Table of elastic constant C44 and formation energy for crystals that contain zinc

We calculated the elastic constant C44 and formation energy of 16 crystals that contain zinc with PET-OMat-S, using UPET, and collected the results in the table below.

```
crystal       structure  C44 (GPa)  formation energy (eV/atom)
MgZn2Hg3Te6        P3m1         13                       -0.36
Zn4Cd4SeS7         P3m1         20                       -0.69
Hf4Zn3           P6/mmm         41                       -0.17
Mg2ZnTe2S          P3m1         12                       -0.76
Zn3Cd2Te2S3         R3m         19                       -0.54
Mg6Zn2PN         P4/mmm         17                       -0.12
Zn4GaNi5           P4/m         96                       -0.28
ZnNiW6             Pm-3         58                        0.21
ZnFeCo2          P4/mmm        116                       -0.05
ZnRu3N            Pm-3m        103                        0.12
Zn2Cd3TeS4        I-4m2         24                       -0.63
HfZn          CsCl type         74                       -0.20
V3Zn         Cu3Au type         75                        0.06
Na3YZnSe4         P-43m          0                       -0.98
GdZn          CsCl type         39                       -0.37
ZnSn3S4           Pm-3m         16                       -0.36
```

- The formation energy is highest for ZnNiW6 (0.21 eV/atom) and lowest for Na3YZnSe4 (-0.98 eV/atom).
- Broadly speaking, the crystals whose formation energy is higher are also the ones whose elastic constant C44 is higher.
- One exception is MgZn2Hg3Te6 compared with Zn4Cd4SeS7: MgZn2Hg3Te6 has the higher formation energy of the two (-0.36 eV/atom against -0.69 eV/atom), yet its elastic constant C44 is lower (13 GPa against 20 GPa).